The table below lists the elastic constant C33 and Debye temperature of 14 crystals of space group P-4m2, all calculated with PBEsol in VASP 6.6.1.

```
crystal     C33 (GPa)  elastic Debye temperature (K)
AlInB2N4       467.31                         836.15
Si7Ge          151.29                         567.28
InAlN2         222.50                         536.93
Al2AsP         117.20                         442.92
TaNbC2         318.31                         404.05
Zr2AlSb3       188.77                         364.45
TaW7           592.64                         348.59
GaBSb2         125.97                         314.66
Al3BSb4        102.68                         298.65
Al3GaSb4        80.36                         273.96
AlIn3As4        81.56                         260.40
In3AuP2Te2      76.80                         197.41
GaTlSb2         61.33                         180.57
InAuSb2         56.35                          99.61
```

The Debye temperature spans from 99.61 K for InAuSb2 up to 836.15 K for AlInB2N4. As a rule, though not a strict one, the crystals with a higher Debye temperature are also those with a higher elastic constant C33. The tendency does not always hold. For Si7Ge the Debye temperature is 567.28 K, for TaW7 it is 348.59 K. The elastic constant C33 of Si7Ge is 151.29 GPa, which is lower than the 592.64 GPa of TaW7.